Table of crystals that contain magnesium with volume per atom, formation energy and density

This table holds volume per atom, formation energy and density of 16 crystals that contain magnesium. None of it is measured. I calculated everything with PET-MAD-S 1.6 in UPET. I took the mean atomic mass from the formula, not from the calculations. These results say nothing about whether each crystal can actually be made, and some have never left paper.

| crystal | volume per atom (Å³) | mean atomic mass (u) | formation energy (eV/atom) | density (g/cm³) |
|---|---|---|---|---|
| LiMgC12 (P6/mmm) | 8.6 | 12.53 | 0.0185 | 2.430 |
| Mg2Cu5 (I4/mmm) | 13.5 | 52.33 | -0.0192 | 6.422 |
| CaMg3 (Fm-3m) | 26.1 | 28.25 | -0.0524 | 1.795 |
| MgHfZn4 (F-43m) | 16.1 | 77.39 | -0.1429 | 7.977 |
| MgZn2 (cubic Laves) | 16.0 | 51.69 | -0.1749 | 5.371 |
| MgZrH6 (R-3m) | 6.8 | 15.20 | -0.2131 | 3.731 |
| MgGeSbAs (I2_12_12_1) | 27.9 | 73.40 | -0.2142 | 4.370 |
| Mg2Sn (antifluorite) | 25.6 | 55.77 | -0.2722 | 3.612 |
| Li4MgHg2Ge (R3m) | 17.6 | 65.73 | -0.2998 | 6.210 |
| Mg8SiGe3 (Pm-3m) | 21.4 | 36.70 | -0.3196 | 2.849 |
| MgSiAs2 (I-42d) | 23.5 | 50.56 | -0.4103 | 3.579 |
| Mg2Hg3Te4S (Cm) | 32.4 | 119.28 | -0.5951 | 6.106 |
| MgPb4Se4S (I4mm) | 27.6 | 120.10 | -0.8042 | 7.218 |
| MgAl2S4 (spinel) | 18.9 | 29.50 | -1.4086 | 2.590 |
| RbKMg2F6 (P4/mmm) | 12.9 | 28.72 | -3.5851 | 3.685 |
| CaMg3F8 (Pm-3m) | 10.8 | 22.08 | -3.8034 | 3.392 |

The formation energy ranges from -3.8034 eV/atom for CaMg3F8 to 0.0185 eV/atom for LiMgC12. In this table the volume per atom does not follow the formation energy in any clear way. For MgZrH6 and MgGeSbAs the formation energy is almost equal (-0.2131 eV/atom, -0.2142 eV/atom). Their volumes per atom differ clearly, 6.8 Å³ and 27.9 Å³.